Crystals that contain vanadium: net spin moment per atom and formation energy

The following table holds calculated values. It gives the net spin moment per atom and formation energy for 13 crystals that contain vanadium. The calculations used PBE+U in VASP 6.6.1. The formula of each crystal gives its mean atomic mass. No calculation is involved in that value.

| crystal | net moment per atom (μB) | mean atomic mass (u) | formation energy (eV/atom) |
|---|---|---|---|
| Li3VF7 (R3m) | 0.09 | 18.6 | -3.131 |
| Li2VCr3O8 (C2/m) | 0.21 | 24.9 | -2.391 |
| V4Fe2O13 (Fmmm) | 0.53 | 27.5 | -2.021 |
| VFeO3F (Cmc2_1) | 0.00 | 29.0 | -2.257 |
| CsV3F10 (Pmma) | 0.00 | 34.0 | -3.200 |
| Rb2V3O8 (P4bm) | 0.08 | 34.8 | -2.456 |
| Y2VMnO6 (P2_1/c) | 0.60 | 38.0 | -3.160 |
| CsVGe3O9 (P-6c2) | 0.00 | 39.0 | -2.163 |
| CsVZnF6 (Imma) | 0.22 | 40.4 | -3.050 |
| Sr2LaVO6 (I4/m) | 0.00 | 46.1 | -3.093 |
| Ba3V2O7 (I4/mmm) | 0.00 | 52.2 | -2.928 |
| RbBaVO3 (Cmce) | 0.00 | 53.6 | -2.455 |
| VTlO2 (P2_12_12_1) | 0.50 | 71.8 | -1.778 |

Knowing the mean atomic mass of a crystal here says little about its net spin moment per atom.